**Calculated surface energy and mean nearest-neighbour distance of films that contain germanium**

Below are 9 films that contain germanium with their surface energy and mean nearest-neighbour distance, each calculated with MACE-MPA-0 using MACE 0.3.16.

```
crystal          crystal structure    film  surface energy (J/m²)  mean nearest-neighbour distance (Å)
Li4SiGeO6(010)                  Cm   9.5 Å                    0.6                               1.7595
Ge2SnO6(001)                  C2/c  10.6 Å                    1.2                               1.8129
Si3Ge5C2(11-20)                R3m   5.4 Å                    0.5                               2.0876
CaGeBP(100)                 P4/nmm   4.0 Å                    0.6                               2.1608
Si3Ge3PbC(010)                  Cm   3.8 Å                    0.7                               2.2347
IrGe(010)                     Pnma   3.6 Å                    1.0                               2.4602
TiGe2(100)                    Fddd   5.0 Å                    1.4                               2.5278
HfTiSiGe(010)                   Pm  12.9 Å                    1.7                               2.5527
NbWSi3Ge(010)                 Amm2   6.9 Å                    1.6                               2.5887
```

On the whole, a higher surface energy goes with a larger mean nearest-neighbour distance, but not in every case. The trend does not hold for Ge2SnO6(001) and CaGeBP(100). With 1.2 J/m² against 0.6 J/m², Ge2SnO6(001) has the higher surface energy, and still its mean nearest-neighbour distance, at 1.8129 Å, is smaller than that of CaGeBP(100), at 2.1608 Å. Of all the crystals listed, HfTiSiGe(010) has the highest surface energy (1.7 J/m²) and Si3Ge5C2(11-20) the lowest (0.5 J/m²).